In the table that follows, 7 films with (100) faces that contain nickel are listed together with their mean nearest-neighbour distance, surface energy and net spin moment per atom, as calculated with PBEsol in the unnamed plane-wave code.

```
crystal        crystal structure    film  mean nearest-neighbour distance (Å)  surface energy (J/m²)  net moment per atom (μB)
FeNi(100)                   C2/m  16.2 Å                                2.446                   2.32                     1.622
Fe2Ni(100)                  C2/m   6.1 Å                                2.431                   2.42                     1.994
FeNi3(100)                I4/mmm   5.2 Å                                2.423                   2.75                     1.221
Fe4Ni(100)                  C2/m  17.2 Å                                2.390                   3.15                     2.141
FeCo2Ni2(100)               C2/m   7.1 Å                                2.383                   2.88                     1.517
CoNiCu(100)                 I4mm   6.2 Å                                2.379                   2.54                     0.791
BaY2NiO5(100)               Immm   3.7 Å                                2.149                   1.05                     0.222
```

The mean nearest-neighbour distance and the net spin moment per atom are broadly related in the same sense, a larger mean nearest-neighbour distance usually going with a larger net spin moment per atom. Comparison of FeNi(100) with Fe4Ni(100) shows a departure from this pattern. The mean nearest-neighbour distance of FeNi(100) is larger (2.446 Å compared with 2.390 Å), whereas its net spin moment per atom is smaller (1.622 μB compared with 2.141 μB). For Fe2Ni(100) and FeNi3(100) the mean nearest-neighbour distance is practically the same, 2.431 Å against 2.423 Å. The net spin moment per atom, however, is 1.994 μB in the one case and 1.221 μB in the other.